### Calculated gap between filled and empty levels and maximum atomic spin moment of point defects in crystals that contain oxygen

The table below lists the gap between filled and empty levels and maximum atomic spin moment of 13 point defects in crystals that contain oxygen, calculated with r2SCAN+D3(BJ)-ATM in the unnamed plane-wave code.

```
crystal    crystal structure                                                                 defect  gap between filled and empty levels (eV)  max. spin moment of an atom (μB)
Na3InP2O8               C2/m                                             Ge-doped, cell of 56 atoms                                     0.745                              0.66
VClO                    Pmmn  Cl vacancy, +1.5% biaxial strain in the (001) plane, cell of 23 atoms                                     0.000                              1.75
Ta2O5                   C2/c                                             Na-doped, cell of 28 atoms                                     0.880                              1.26
Sn2O3                      –                                      Bi-doped, sheet, cell of 30 atoms                                     0.211                              0.12
GaAgO2                Pna2_1                                             Cd-doped, cell of 32 atoms                                     0.000                              0.14
Zn3TeO6                   R3                             Zn vacancy (site 3 of 3), cell of 39 atoms                                     0.000                              0.15
LiTaO3                   R3c                                                               12.5% Ga                                     0.668                              0.56
LiNbO3                   R-3                                             Sn-doped, cell of 40 atoms                                     0.000                              0.22
Al4Bi2O9                Pbam                                             Ge-doped, cell of 30 atoms                                     1.222                              0.17
Y2O3                    C2/m                                             Ge-doped, cell of 45 atoms                                     0.736                              0.75
CaO                rock salt                                             Si-doped, cell of 32 atoms                                     0.000                              0.89
Ge2SnO6                   C2                                             Ag-doped, cell of 36 atoms                                     0.885                              0.32
GaInCu2O4               Pmma                             Cu vacancy (site 2 of 2), cell of 31 atoms                                     0.000                              0.17
```

Between gap between filled and empty levels and maximum atomic spin moment, the table shows no evident trend. Na-doped Ta2O5 and Ag-doped Ge2SnO6 have nearly the same gap between filled and empty levels (0.880 eV and 0.885 eV) but clearly different values of maximum atomic spin moment (1.26 μB and 0.32 μB). The maximum atomic spin moment ranges from 0.12 μB for Bi-doped Sn2O3 to 1.75 μB for the Cl vacancy in VClO.